**Calculated transverse speed of sound and Poisson's ratio of crystals of three elements**

Calculated values of transverse speed of sound and Poisson's ratio for 16 crystals of three elements are collected in the table. The calculations used HSEsol in the unnamed code. Unlike the other columns, the mean atomic mass comes from the formula, not from the calculations.

```
crystal                transverse speed of sound (km/s)  Poisson's ratio  mean atomic mass (u)
Y3InO6 (R3)                                       3.403             0.32                    48
Y3MgN (Pm-3m)                                     3.383             0.23                    61
Y3CdN (Pm-3m)                                     3.443             0.19                    79
ZrNbC2 (P-3m1)                                    5.487             0.20                    52
CrMoP2 (P-6m2)                                    5.093             0.21                    52
CrMoP2 (P-3m1)                                    5.088             0.21                    52
WSiGe (I4mm)                                      4.192             0.16                    95
CuPd2Sn (P4/mmm)                                  2.260             0.35                    99
SrNiBr6 (R-3m)                                    1.219             0.27                    78
InAuSn (half-Heusler)                             1.398             0.39                   144
InCuSn (half-Heusler)                             1.864             0.33                    99
Cd3PbSe4 (Pm-3m)                                  2.027             0.30                   108
InNiSn (half-Heusler)                             2.382             0.30                    97
CdPb3Se4 (Pm-3m)                                  1.944             0.28                   131
MgScCu2 (Heusler)                                 2.749             0.30                    49
YInO3 (R3c)                                       3.207             0.33                    50
```

At the top of the range, InAuSn reaches a Poisson's ratio of 0.39. At the bottom stands WSiGe with 0.16. As a rule, a higher Poisson's ratio goes with a lower transverse speed of sound in this table. Against the trend, the transverse speed of sound of YInO3 (3.207 km/s) is higher than that of SrNiBr6 (1.219 km/s), even though the Poisson's ratio of YInO3 is higher, 0.33 against 0.27. On average, the Poisson's ratio is 0.34 for the 4 crystals that contain tin and 0.25 for the others.